I calculated the lattice parameter a, lattice parameter b and density of 7 crystals of space group Cmm2 that contain sulfur with PET-MAD-S 1.6 in UPET 0.3.1, and the table below lists the results.

\begin{tabular}{lrrr}
\hline
crystal & a (Å) & b (Å) & density (g/cm³) \\
\hline
Zn3CdTe2S2 & 8.2586 & 8.35 & 5.15 \\
Ti2VWS8 & 8.1980 & 8.24 & 4.36 \\
Mg5Cd3S8 & 8.1228 & 8.12 & 3.14 \\
NbCu3Se2S2 & 7.7721 & 8.02 & 4.83 \\
TaCu3Se2S2 & 7.7682 & 8.03 & 5.66 \\
VCu3Se2S2 & 7.6361 & 7.93 & 4.63 \\
W2S3O3 & 7.1686 & 8.90 & 4.32 \\
\hline
\end{tabular}

The lattice parameter b does not follow the lattice parameter a in any obvious way here. Zn3CdTe2S2 has the largest lattice parameter a in the table (8.2586 Å), and W2S3O3 has the smallest lattice parameter a (7.1686 Å). I followed one element down its group: VCu3Se2S2 7.6361 Å, NbCu3Se2S2 7.7721 Å, TaCu3Se2S2 7.7682 Å. The lattice parameter a goes up at some steps and down at others.